For 14 crystals that contain barium, the density of states near the Fermi level and volume per atom were calculated with PBE, using VASP. The results are given in the following table.

| crystal | DOS within 0.2 eV of the Fermi level (states/eV per atom) | volume per atom (Å³) |
|---|---|---|
| Ba2TaBiO6 (P4/mmm) | 0.09 | 16.36 |
| Ba2TiVO6 (P4/mmm) | 0.24 | 12.71 |
| Ba2HfReO6 (P4/mmm) | 0.27 | 14.10 |
| Ba2TiWO6 (P4/mmm) | 0.28 | 13.27 |
| Ba2TaRuO6 (P4/mmm) | 0.29 | 13.64 |
| Ba2TaRuO6 (Fm-3m) | 0.36 | 13.57 |
| BaPd2As2 (C2/m) | 0.47 | 21.95 |
| Ba3Cu2As4 (C2/m) | 0.56 | 28.16 |
| Ba3Al3SiGe2 (R32) | 0.56 | 28.36 |
| BaIn4Sn3 (P4/mmm) | 0.56 | 32.47 |
| BaMnPbBi (Imm2) | 0.64 | 33.02 |
| BaPt5 (P6/mmm) | 0.66 | 19.73 |
| BaNi2GePb (I4mm) | 0.68 | 23.03 |
| BaPtO2 (R-3m) | 1.92 | 24.11 |

The density of states near the Fermi level was highest for BaPtO2, at 1.92 states/eV per atom, and lowest for Ba2TaBiO6, at 0.09 states/eV per atom. The volume per atom and the density of states near the Fermi level tended to rise together: where the volume per atom was larger, the density of states near the Fermi level was usually higher as well. An exception to this tendency was BaIn4Sn3: its volume per atom was larger than that of BaNi2GePb (32.47 Å³ against 23.03 Å³), yet its density of states near the Fermi level was lower (0.56 states/eV per atom against 0.68 states/eV per atom). Ba2TaBiO6 and Ba2TiWO6 also departed from the tendency: the volume per atom of Ba2TaBiO6 was larger (16.36 Å³ compared with 13.27 Å³), but its density of states near the Fermi level (0.09 states/eV per atom) was lower than the density of states near the Fermi level of Ba2TiWO6 (0.28 states/eV per atom).